This table holds 12 crystals that contain indium. For each one it gives the Poisson's ratio, elastic constant C33 and Debye temperature, as calculated with PBEsol in Quantum ESPRESSO.

```
crystal    structure  Poisson's ratio  C33 (GPa)  elastic Debye temperature (K)
Sc3InN4       P4/mmm           0.2187      345.2                          730.0
InB3P4         I-42m           0.2066      227.5                          661.9
Al2GaInO6         R3           0.2933      338.6                          657.4
Y3InN4          R-3m           0.2527      318.2                          542.5
YInN2       I4_1/amd           0.2586      316.9                          513.6
ScInN2          P3m1           0.3479      158.0                          407.7
InBSbP          P3m1           0.2453      206.7                          352.9
Al2InAs2N      I-4m2           0.3194       92.0                          336.4
NaInS2          R-3m           0.2493       75.6                          332.5
AlInSbP         P3m1           0.3017      120.2                          264.1
GaIn2As3       I-4m2           0.2845       87.4                          260.0
In3As2P        I-4m2           0.2965       83.2                          252.6
```

The table shows a trend. When the elastic constant C33 is higher, the Debye temperature is mostly higher too. Compare Y3InN4 and InB3P4: elastic constant C33 318.2 GPa and 227.5 GPa, Debye temperature 542.5 K and 661.9 K. Here the crystal with the higher elastic constant C33 has the lower Debye temperature, against the trend.

The calculations say nothing about whether each crystal can be made. Some of them exist only on paper.